Minimum direct gap, volume per atom and density of crystals of space group C2/m

The table lists the minimum direct gap, volume per atom and density of 9 crystals of space group C2/m, calculated with WC in SIESTA. Mean atomic masses are given for reference and follow from the formulae.

```json
[
  {"crystal": "Cs4NiPdSb4", "mean atomic mass (u)": 118.38, "minimum direct gap (eV)": 0.424, "volume per atom (Å³)": 36.6, "density (g/cm³)": 5.4},
  {"crystal": "Cd4PbS5", "mean atomic mass (u)": 81.71, "minimum direct gap (eV)": 1.442, "volume per atom (Å³)": 21.0, "density (g/cm³)": 6.5},
  {"crystal": "ZrHf4O10", "mean atomic mass (u)": 64.34, "minimum direct gap (eV)": 3.595, "volume per atom (Å³)": 10.7, "density (g/cm³)": 10.0},
  {"crystal": "Sr2MgB2Se6", "mean atomic mass (u)": 63.18, "minimum direct gap (eV)": 1.216, "volume per atom (Å³)": 24.3, "density (g/cm³)": 4.3},
  {"crystal": "In2O3", "mean atomic mass (u)": 55.53, "minimum direct gap (eV)": 0.650, "volume per atom (Å³)": 13.4, "density (g/cm³)": 6.9},
  {"crystal": "Y2AlN3", "mean atomic mass (u)": 41.14, "minimum direct gap (eV)": 0.525, "volume per atom (Å³)": 12.9, "density (g/cm³)": 5.3},
  {"crystal": "Sr2MgB2S6", "mean atomic mass (u)": 37.59, "minimum direct gap (eV)": 1.584, "volume per atom (Å³)": 20.8, "density (g/cm³)": 3.0},
  {"crystal": "Sr2MgB2O6", "mean atomic mass (u)": 28.83, "minimum direct gap (eV)": 4.664, "volume per atom (Å³)": 11.3, "density (g/cm³)": 4.2},
  {"crystal": "Mg3CdF8", "mean atomic mass (u)": 28.11, "minimum direct gap (eV)": 5.095, "volume per atom (Å³)": 12.2, "density (g/cm³)": 3.8}
]
```

Values of minimum direct gap range from 0.424 eV for Cs4NiPdSb4 to 5.095 eV for Mg3CdF8. As a tendency, a larger volume per atom goes with a smaller minimum direct gap. For Cd4PbS5 and Y2AlN3 the order is different: Cd4PbS5 has the larger volume per atom (21.0 Å³ versus 12.9 Å³), while its minimum direct gap (1.442 eV) is larger than that of Y2AlN3 (0.525 eV). Mg3CdF8 relative to ZrHf4O10 is a further case. Its volume per atom is larger (12.2 Å³ and 10.7 Å³ respectively), whereas its minimum direct gap is larger (5.095 eV and 3.595 eV respectively). The 4 crystals that contain magnesium have a mean minimum direct gap of 3.140 eV, against 1.327 eV for the others. Moving one element down its group gives Sr2MgB2O6 4.664 eV, Sr2MgB2S6 1.584 eV, Sr2MgB2Se6 1.216 eV, and the minimum direct gap decreases at each step.